# A table of density, mean nearest-neighbour distance and Fermi velocity for crystals that contain indium

The following table gives calculated values for the density, mean nearest-neighbour distance and Fermi velocity of 11 crystals that contain indium. The calculations were carried out in VASP with PW91. The column of mean atomic masses requires no calculation of this kind, since it is determined by the formula alone.

```
crystal     structure  density (g/cm³)  mean atomic mass (u)  mean nearest-neighbour distance (Å)  mean Fermi velocity (×10⁵ m/s)
InP         rock salt             5.69                 72.90                                2.771                             7.1
InN           WC type             7.88                 64.41                                2.391                             4.0
In2Pt    antifluorite            10.36                141.57                                2.807                            10.9
InAg2Sn          Cmmm             8.52                112.32                                3.123                            11.0
InAs        rock salt             6.62                 94.87                                2.876                             8.0
InSb        rock salt             6.75                118.29                                3.075                             9.6
GaInSb2        P4/mmm             6.78                107.02                                3.148                             9.2
GaInAs2        P4/mmm             6.14                 83.60                                2.821                             8.5
InNiSi           I4mm             6.72                 67.20                                2.567                             7.8
GaInBi2        P4/mmm             8.89                150.63                                3.294                             9.6
InBi        rock salt             8.47                161.90                                3.166                            10.6
```

The Fermi velocity ranges from 4.0 ×10⁵ m/s for InN to 11.0 ×10⁵ m/s for InAg2Sn. There is a general tendency for the mean atomic mass to be higher where the Fermi velocity is higher. Not every crystal fits this picture. For InAg2Sn the Fermi velocity is 11.0 ×10⁵ m/s, which is higher than the 9.6 ×10⁵ m/s of GaInBi2, but for GaInBi2 the mean atomic mass is 150.63 u, and that of InAg2Sn, 112.32 u, is lower.